**Computed band gap and formation energy for a set of crystals of space group P2_1/c**

The following table collects band gap and formation energy for 16 crystals of space group P2_1/c. These are calculated values, obtained with PBEsol using VASP 6.6.1.

```
crystal	band gap (eV)	formation energy (eV/atom)
La2ScAlO6	4.30	-3.533
LiYO2	4.20	-3.027
Sn2P2O7	3.19	-1.994
ScAl2BiO6	1.80	-2.574
LiAgF4	1.58	-1.698
TiSnPb2O6	1.51	-1.946
ZrTiPb2O6	1.32	-2.474
Na2PdF4	1.12	-2.105
CoNiF4	0.37	-1.659
WS2	0.00	-0.588
NbVO4	0.00	-2.605
NiIrGe2	0.00	-0.369
Pt2SiGe	0.00	-0.614
La2SnPbS6	0.00	-1.241
ZrHfSi2	0.00	-0.963
TaInSe2S2	0.00	-0.505
```

The mean band gap is 2.33 eV for the 7 crystals that contain oxygen, and 0.34 eV for those that do not. Crystals with a larger band gap tend to have a lower formation energy. LiAgF4 and NbVO4 are one example that goes against this tendency. LiAgF4 has the larger band gap (1.58 eV against 0.00 eV), but its formation energy is higher: −1.698 eV/atom against −2.605 eV/atom.